The table below lists the density and mean nearest-neighbour distance of 6 crystals that contain carbon, all calculated with LDA in CP2K.

| crystal | structure | density (g/cm³) | mean nearest-neighbour distance (Å) |
|---|---|---|---|
| Ge2C | P3m1 | 6.1 | 2.07 |
| Ti3CN2 | P2_1/m | 5.5 | 2.09 |
| Ti6AlSiC4 | P-6m2 | 4.6 | 2.18 |
| Ti3AlC2 | P6_3/mmc | 4.5 | 2.20 |
| Na2Mn2CS | P4mm | 3.2 | 2.30 |
| Zr5P3C2 | R-3m | 6.2 | 2.45 |

In this set, the mean nearest-neighbour distance does not follow the density in any obvious way. Of all the crystals here, Zr5P3C2 has the largest mean nearest-neighbour distance (2.45 Å) and Ge2C the smallest (2.07 Å).

Measured volumes are usually slightly larger than those from LDA, so the densities from LDA are usually slightly too high.